Calculations with r2SCAN in the unnamed plane-wave code were carried out for 7 films that contain fluorine. The table gives the resulting maximum atomic spin moment, electron affinity and ionisation energy.

```
crystal            crystal structure    film  max. spin moment of an atom (μB)  electron affinity (eV)  ionisation energy (eV)
MoBiF6(10-10)                    R-3   4.9 Å                             1.945                   3.406                     5.4
MnNiF6(11-20)                    R-3   9.9 Å                             2.829                   8.179                     8.3
Sr2Fe2Se2OF2(100)             I4/mmm   4.0 Å                             3.388                   4.078                     4.4
Cs2TlMoF6(110)                 Fm-3m  10.1 Å                             1.694                   2.194                     3.5
LiCu2F5(001)                    Cmcm  14.6 Å                             0.767                   6.908                     7.7
LiCoF4(010)                   P2_1/c   7.2 Å                             2.929                   7.075                     8.2
MgFeF4(100)                     Cmmm  13.3 Å                             3.405                   4.467                     4.9
```

MgFeF4(100) shows the largest maximum atomic spin moment, 3.405 μB, whereas LiCu2F5(001) shows the smallest, 0.767 μB. Comparing the electron affinity with the maximum atomic spin moment across the table reveals no clear pattern.